This table holds calculated values of the transverse speed of sound, Young's modulus and volume per atom for 8 crystals that contain ruthenium. The calculations were done in the unnamed code at the r2SCAN level.

```
crystal	structure	transverse speed of sound (km/s)	Young's modulus (GPa)	volume per atom (Å³)
Al4Co3Ru	Im-3m	4.579	345.5	11.8
Al6CoRh2Ru3	Cmmm	3.998	312.7	13.0
AlRu2Ge	P4/mmm	3.535	303.1	13.3
Al4Co2AgRu	I4/mmm	3.804	256.9	12.8
BaRuO3	cubic perovskite	3.737	255.8	13.0
Al2Ru	Cmcm	4.024	255.4	13.7
Ga2Ru	Fddd	3.248	253.8	14.0
RuWSi	half-Heusler	2.895	239.3	16.2
```

There is a general tendency for the volume per atom to be smaller in crystals whose Young's modulus is higher. Not every pair follows this. Although Al6CoRh2Ru3 has a higher Young's modulus than Al4Co2AgRu (312.7 GPa against 256.9 GPa), its volume per atom is larger (13.0 Å³ against 12.8 Å³). The 5 crystals that contain aluminium have a mean Young's modulus of 294.7 GPa, while the others have a mean of 249.6 GPa.